The following data cover 9 sheets that contain tellurium. Their density of states near the Fermi level, layer spacing and mean nearest-neighbour distance were calculated with r2SCAN+D3(BJ), using VASP 6.6.1.

```
crystal,form,DOS within 0.2 eV of the Fermi level (states/eV per atom),layer spacing (Å),mean nearest-neighbour distance (Å)
In2Te3,2 layers,0.31,9.75,2.9253
Ti2PTe2,"parallel, Te over P",0.40,9.67,2.5925
WTe2,2 layers,0.15,7.15,2.7435
W2Te3S,2 layers,0.15,7.04,2.6095
VTe2,2 layers,0.63,6.77,2.7134
NbTeSe,"parallel, Se over a hollow",0.95,6.71,2.6651
GeTeSe,3 layers,0.52,6.57,2.6518
PdPtTeS,4 layers,0.53,6.33,2.4670
Cu2TeS,4 layers,0.65,5.61,2.3579
```

Where the density of states near the Fermi level is higher, the layer spacing is generally smaller. Ti2PTe2 is an exception: its density of states near the Fermi level is higher than that of W2Te3S (0.40 states/eV per atom against 0.15 states/eV per atom), yet its layer spacing is larger (9.67 Å against 7.04 Å).